## Distance to the site's neighbours, change in volume per atom and substitution energy of calcium-doped crystals that contain yttrium, calculated

Scope: 7 calcium-doped crystals that contain yttrium. Quantities: distance to the site's neighbours, change in volume per atom and substitution energy. All were calculated with SevenNet-0 in SevenNet.

```
crystal,crystal structure,defect,mean distance to neighbours (Å),change in volume (%),substitution energy (eV)
YMgAg,P-62m,"Ca-doped, cell of 27 atoms",3.3038,0.456,0.064
La3Y,P6_3/mmc,"Ca-doped, cell of 24 atoms",3.7640,0.938,0.165
YNbNi2Sn2,R3m,"Ca-doped, cell of 24 atoms",3.0151,0.108,0.682
YRu2Si2,I4/mmm,"Ca-doped, cell of 25 atoms",3.2496,0.286,0.803
YGaN2,P-4m2,"Ca-doped, cell of 32 atoms",2.3206,0.115,1.927
Ba2YRuO6,Fm-3m,"Ca-doped, cell of 40 atoms",2.2787,0.026,2.252
YTaO4,P2/c,"Ca-doped, cell of 24 atoms",2.5274,3.663,3.224
```

The substitution energy of Ca-doped YTaO4 is the highest in the set (3.224 eV). The substitution energy of Ca-doped YMgAg is the lowest (0.064 eV). The trend is negative. Crystals whose distance to the site's neighbours is larger usually show a lower substitution energy. Ca-doped La3Y and Ca-doped YMgAg go against this. Ca-doped La3Y has the larger distance to the site's neighbours (3.7640 Å against 3.3038 Å), yet its substitution energy is higher: 0.165 eV against 0.064 eV.